## Calculated mean nearest-neighbour distance and interlayer binding energy for sheets that contain sulfur

Calculations with r2SCAN+D3(BJ) in VASP 6.6.1 provide the mean nearest-neighbour distance and interlayer binding energy of 10 sheets that contain sulfur, which are given in the table below.

<table>
<tr><th>crystal</th><th>form</th><th>mean nearest-neighbour distance (Å)</th><th>binding energy of the two layers (J/m²)</th></tr>
<tr><td>Bi2S3</td><td>parallel, S over Bi</td><td>2.77</td><td>0.28</td></tr>
<tr><td>SnTeS</td><td>parallel, Te over Te</td><td>2.73</td><td>0.31</td></tr>
<tr><td>SnSeS</td><td>turned 180°, Se over Se</td><td>2.63</td><td>0.28</td></tr>
<tr><td>In2SeS</td><td>turned 180°, S over Se</td><td>2.58</td><td>0.15</td></tr>
<tr><td>HfSeS</td><td>parallel, Se over Hf</td><td>2.58</td><td>0.29</td></tr>
<tr><td>SnS2</td><td>parallel, S over S</td><td>2.57</td><td>0.16</td></tr>
<tr><td>WTeS</td><td>turned 180°, S over Te</td><td>2.52</td><td>0.31</td></tr>
<tr><td>GaInSeS</td><td>parallel, Se over In</td><td>2.49</td><td>0.25</td></tr>
<tr><td>TaS2</td><td>turned 180°, S over Ta</td><td>2.47</td><td>0.42</td></tr>
<tr><td>GaS</td><td>parallel, S over Ga</td><td>2.33</td><td>0.26</td></tr>
</table>

Bi2S3 shows the largest mean nearest-neighbour distance in the table (2.77 Å), while the smallest belongs to GaS (2.33 Å). For this set, the mean nearest-neighbour distance and the interlayer binding energy appear to be unrelated.